## Densities of states near the Fermi level of crystals that contain titanium, calculated values

The table lists the densities of states near the Fermi level of 13 crystals that contain titanium, calculated with LDA in FLEUR MaX-R8.1. The crystal structures had been relaxed with PBEsol before these calculations. Unlike the other columns, the mean atomic mass is derived from the formula rather than calculated.

| crystal | structure | DOS within 0.2 eV of the Fermi level (states/eV per atom) | mean atomic mass (u) |
|---|---|---|---|
| TiNbPb2O6 | Pmm2 | 0.240 | 65.12 |
| TiTa4VC4 | C2/m | 0.256 | 87.07 |
| Ti2VC3 | I4/mmm | 0.355 | 30.45 |
| TiWC | P3m1 | 0.375 | 81.24 |
| Hf2Ti2VN5 | I4/mmm | 0.484 | 57.37 |
| TiPtSi4 | Amm2 | 0.519 | 59.21 |
| TiTaSi2 | Pmmm | 0.555 | 71.25 |
| TiAl2Cu | R3m | 0.579 | 41.34 |
| TiNbS4 | R-3m | 0.602 | 44.84 |
| Ti3Ir3SiGe2 | P3 | 0.657 | 99.29 |
| TiNbRuMo | F-43m | 0.748 | 84.45 |
| MgTi | CsCl type | 0.854 | 36.09 |
| TiZnAu6 | P4/mmm | 0.908 | 161.88 |

Ordering the crystals by density of states near the Fermi level does not produce a recognizable trend in the mean atomic mass.